For 6 crystals of space group P-62m that contain palladium, the densities of states near the Fermi level come from calculations with r2SCAN in the unnamed plane-wave code. The table collects them. The crystal structures were relaxed beforehand with another method, PBEsol. The mean atomic mass column is not computed. It is fixed by the chemical formula.

| crystal | mean atomic mass (u) | DOS within 0.2 eV of the Fermi level (states/eV per atom) |
|---|---|---|
| Pd2Si | 80.3 | 0.2 |
| Pd2Ge | 95.2 | 0.2 |
| YCdPd | 102.6 | 0.7 |
| LaCdPd | 119.2 | 0.6 |
| NdCdPd | 121.0 | 1.3 |
| SmCdPd | 123.1 | 1.9 |

As a tendency, the mean atomic mass is higher in crystals whose density of states near the Fermi level is higher. YCdPd and LaCdPd go against this. YCdPd has a higher density of states near the Fermi level (0.7 states/eV per atom against 0.6 states/eV per atom), yet its mean atomic mass is lower (102.6 u against 119.2 u).